Mean nearest-neighbour distance and band gap of sheets that contain nitrogen

We calculated the mean nearest-neighbour distance and band gap of 8 sheets that contain nitrogen with GFN1-xTB. The calculations used tblite. The table gives the results.

```
crystal                   form  mean nearest-neighbour distance (Å)  band gap (eV)
B4P3N             single layer                                 1.66           1.34
B3P2N             single layer                                 1.60           0.84
B6P5N             single layer                                 1.72           1.11
B3PN2             single layer                                 1.54           1.96
B6PN5             single layer                                 1.48           2.84
B4PN3             single layer                                 1.52           2.67
B2AsN             single layer                                 1.59           1.26
BN       turned 180°, B over B                                 1.45           3.68
```

The band gap is largest for BN, at 3.68 eV, and smallest for B3P2N, at 0.84 eV. A trend links the two properties. When the mean nearest-neighbour distance is larger, the band gap is usually smaller. An exception is B4P3N. Its mean nearest-neighbour distance of 1.66 Å is larger than the 1.60 Å of B3P2N. Its band gap of 1.34 eV is larger than the 0.84 eV of B3P2N.